# A table of calculated surface energy and mean nearest-neighbour distance for films with (11-20) faces that contain tellurium

The table lists the surface energy and mean nearest-neighbour distance of 16 films with (11-20) faces that contain tellurium, calculated with PBEsol in GPAW.

```
crystal            crystal structure    film  surface energy (J/m²)  mean nearest-neighbour distance (Å)
GaAuTeSe(11-20)                  R3m   4.3 Å                  0.104                                 2.49
Hg2TeS(11-20)                    R3m   4.4 Å                  0.124                                 2.55
NaBiTe2(11-20)                   R3m   7.9 Å                  0.172                                 2.88
InAuTe2(11-20)                  P3m1   4.5 Å                  0.173                                 2.67
CaMgTe2(11-20)                  P3m1   4.7 Å                  0.175                                 2.95
Cd2TeSe(11-20)                   R3m   4.5 Å                  0.244                                 2.61
GeSn2Te2Se(11-20)               P3m1   4.3 Å                  0.270                                 2.75
ZnCdTeSe(11-20)                 P3m1   8.6 Å                  0.292                                 2.50
ZnCd2Te3(11-20)                 P3m1   6.7 Å                  0.294                                 2.68
ZnCdTe2(11-20)                   R3m   6.6 Å                  0.304                                 2.64
MgCdTeS(11-20)                   R3m   8.6 Å                  0.307                                 2.51
GaInTe2(11-20)                  R-3m   8.4 Å                  0.320                                 2.79
GeTe(11-20)                      R3m  22.9 Å                  0.378                                 2.77
AlInTeC(11-20)                   R3m   7.1 Å                  0.428                                 2.20
InBiTe2(11-20)                  R-3m   6.7 Å                  0.444                                 3.06
Al2TeC(11-20)                    R3m   7.3 Å                  0.598                                 2.09
```

The calculations placed InBiTe2(11-20) at the top of the range in mean nearest-neighbour distance, with 3.06 Å, and Al2TeC(11-20) at the bottom, with 2.09 Å. Within this set of crystals, the mean nearest-neighbour distance showed no clear dependence on the surface energy.